Densities of states near the Fermi level for crystals that contain titanium

The table below lists the densities of states near the Fermi level of 14 crystals that contain titanium, calculated with r2SCAN in VASP 6.6.1. Before these calculations, the structures were relaxed with a different method, PBEsol. Note that the mean atomic mass column comes from the chemical formula, not from the calculations.

\begin{tabular}{lrr}
\hline
crystal & mean atomic mass (u) & DOS within 0.2 eV of the Fermi level (states/eV per atom) \\
\hline
Ti4VCN4 (Immm) & 31 & 0.44 \\
Ti4Al2CN (P-3m1) & 34 & 0.43 \\
TiNbAlC (P-3m1) & 45 & 0.28 \\
Hf2Ti3N5 (C2/m) & 57 & 0.39 \\
TiTaNb2N4 (P4/mmm) & 59 & 0.43 \\
ZrHfTiN3 (I4mm) & 60 & 0.34 \\
HfTiC2 (R-3m) & 63 & 0.13 \\
TiTaMoP3 (P3m1) & 70 & 0.35 \\
Hf2TiC3 (Immm) & 73 & 0.12 \\
Ti2Ta2Si3Ge (Pm) & 77 & 0.39 \\
Hf3TiC4 (Cmmm) & 79 & 0.12 \\
Ti2CuIr (P4/mmm) & 88 & 0.78 \\
TiSnTe (P3m1) & 98 & 0.57 \\
TiW6 (C2/m) & 164 & 0.47 \\
\hline
\end{tabular}

Comparing the density of states near the Fermi level with the mean atomic mass across the table, no consistent relation emerges. Of the crystals listed, 5 contain hafnium. Their mean density of states near the Fermi level is 0.22 states/eV per atom, while the others have a mean of 0.46 states/eV per atom.